**Worked example: distance to the site's neighbours, change in volume per atom and density of states near the Fermi level of point defects in crystals that contain indium**

Consider the following 10 point defects in crystals that contain indium. Their distance to the site's neighbours, change in volume per atom and density of states near the Fermi level were calculated using Quantum ESPRESSO at the PBEsol level, and the results are given in the table.

\begin{tabular}{lrrrrr}
\hline
crystal & crystal structure & defect & mean distance to neighbours (Å) & change in volume (\%) & DOS within 0.4 eV of the Fermi level (states/eV per atom) \\
\hline
Na3In2Ag & Fd-3m & Ge-doped, cell of 24 atoms & 3.0906 & -1.30 & 0.3 \\
In2Au & antifluorite & 12.5\% Ag & 2.8271 & 0.20 & 0.3 \\
In2SbP & R3m & 25\% Sn & 2.7699 & 3.30 & 0.3 \\
AlIn2P3 & P-3m1 & Ga-doped, cell of 24 atoms & 2.5745 & 0.21 & 0.4 \\
YIn3N4 & Pm-3m & 12.5\% C & 2.3553 & 1.10 & 0.3 \\
AlGa2InAs2N2 & Pmm2 & 25\% Hg & 2.2975 & 3.26 & 0.2 \\
TaNbIn2N4 & P-6m2 & 6.25\% C & 2.2375 & 0.51 & 0.2 \\
InAuO2 & R-3m & 12.5\% N & 2.1115 & -0.42 & 0.4 \\
ZrTiInC & P-6m2 & 25\% V & 2.0813 & -1.39 & 0.4 \\
LiInO & P4/mmm & 12.5\% Mg, −1.5\% biaxial strain in the (001) plane & 2.0312 & 2.34 & 0.1 \\
\hline
\end{tabular}

The distance to the site's neighbours is largest for Ge-doped Na3In2Ag (3.0906 Å) and smallest for LiInO with 12.5% Mg (2.0312 Å). Setting the distance to the site's neighbours against the density of states near the Fermi level, we find no consistent pattern in these crystals.